# Computed bulk modulus, Poisson's ratio and elastic constant C13 for crystals that contain iron

Runs in UPET with PET-OMat-S gave the bulk modulus, Poisson's ratio and elastic constant C13 of the 13 crystals that contain iron listed in the table.

```
crystal            bulk modulus (GPa)  Poisson's ratio  C13 (GPa)
FeCoB2 (I-4m2)                    268           0.2694      182.1
Fe2CoPt2 (I4mm)                   191           0.3523      177.8
Fe2CoPd (I4/mmm)                  142           0.3462      142.6
MnFe3Pd4 (I4/mmm)                 149           0.3213      131.7
FePd (P4/mmm)                     141           0.2753      111.3
TaFe6Si6 (P6/mmm)                 183           0.2912      102.4
Ti2MnFe (P4/mmm)                  173           0.3129      100.5
FeNiTe2 (P-3m1)                   118           0.3333       87.0
FeSi2 (P4/mmm)                    173           0.2336       83.4
Fe2CoNi2 (R3m)                    164           0.3360       82.1
LaFe2BiO6 (R3)                    120           0.2783       61.9
Ca2LaFeO6 (R-3)                   103           0.3016       50.0
TlFe3Se3 (P6_3/m)                  26           0.3405       10.3
```

A higher elastic constant C13 tended to go with a higher bulk modulus in this table. Against this tendency, the bulk modulus of FePd (141 GPa) was lower than that of FeSi2 (173 GPa), even though FePd had the higher elastic constant C13 (111.3 GPa against 83.4 GPa). The comparison of Fe2CoPd with Ti2MnFe likewise gave an exception. With 142.6 GPa, Fe2CoPd had the higher elastic constant C13 (100.5 GPa for Ti2MnFe), but its bulk modulus (142 GPa) was lower than that of Ti2MnFe (173 GPa). The bulk modulus ranged from 26 GPa for TlFe3Se3 up to 268 GPa for FeCoB2.